**Distance to the site's neighbours and change in volume per atom of aluminium-doped crystals, as calculated**

Let's start with the table. It holds the distance to the site's neighbours and change in volume per atom of 9 aluminium-doped crystals, all computed with GFN1-xTB in tblite.

| crystal | crystal structure | defect | mean distance to neighbours (Å) | change in volume (%) |
|---|---|---|---|---|
| Pd | fcc | Al-doped, cell of 27 atoms | 2.80 | -0.7 |
| SiGe2 | P3m1 | Al-doped, +4.5% biaxial strain in the (0001) plane, cell of 24 atoms | 2.53 | 0.8 |
| SiGe7 | P-43m | Al-doped, cell of 64 atoms | 2.50 | 0.3 |
| SiSn | R3m | Al-doped, cell of 30 atoms | 2.50 | -2.1 |
| GaAs | zinc blende | Al-doped, cell of 32 atoms | 2.43 | -0.7 |
| Ga4As3P | P3m1 | Al-doped, cell of 32 atoms | 2.42 | -0.6 |
| TiSi4C5 | Cm | Al-doped, cell of 30 atoms | 2.07 | 1.0 |
| SiC5 | P3m1 | Al-doped, +0.75% biaxial strain in the (0001) plane, cell of 54 atoms | 1.89 | 1.7 |
| BN | zinc blende | Al-doped, cell of 54 atoms | 1.77 | 3.1 |

Of all the crystals here, Al-doped BN has the largest change in volume per atom, at 3.1 %, and Al-doped SiSn has the smallest, at -2.1 %. In general, a larger change in volume per atom comes with a smaller distance to the site's neighbours in this table, with some exceptions. Al-doped SiGe2 and Al-doped GaAs go against the trend. Al-doped SiGe2 has the larger change in volume per atom of the two (0.8 % versus -0.7 %), but its distance to the site's neighbours of 2.53 Å is larger than the 2.43 Å we get for Al-doped GaAs.